# Table of Fermi velocity and density of states near the Fermi level for crystals that contain selenium

Calculated here with LDA (VWN) in FLEUR: Fermi velocity and density of states near the Fermi level of 7 crystals that contain selenium, one row per crystal. Before these calculations, all crystal structures had been relaxed with PBE+D3(BJ). The column for mean atomic mass is fixed by each formula and was not calculated.

```
crystal,mean atomic mass (u),mean Fermi velocity (×10⁵ m/s),DOS within 0.2 eV of the Fermi level (states/eV per atom)
ZnSe2 (CdI2 type),74.4,6.8,0.657
TaSe2 (CdI2 type),113.0,5.7,0.488
TaSe2 (R-3m),113.0,5.3,0.533
NbSe2 (R-3m),83.6,4.7,0.594
ZrTeSe (P3m1),99.3,4.3,0.271
HfTeSe (P3m1),128.4,4.2,0.244
TiTeSe (P3m1),84.8,3.8,0.438
```

Of all entries, ZnSe2 comes out with the highest Fermi velocity (6.8 ×10⁵ m/s) and TiTeSe with the lowest Fermi velocity (3.8 ×10⁵ m/s). Sorting by density of states near the Fermi level roughly sorts by Fermi velocity as well, with a higher density of states near the Fermi level usually meaning a higher Fermi velocity. Compared with TaSe2 (CdI2 type), NbSe2 has a higher density of states near the Fermi level, 0.594 states/eV per atom against 0.488 states/eV per atom, and nevertheless a lower Fermi velocity, 4.7 ×10⁵ m/s against 5.7 ×10⁵ m/s. Among the 3 crystals that contain tellurium, the mean Fermi velocity comes to 4.1 ×10⁵ m/s, while the others have a mean of 5.6 ×10⁵ m/s.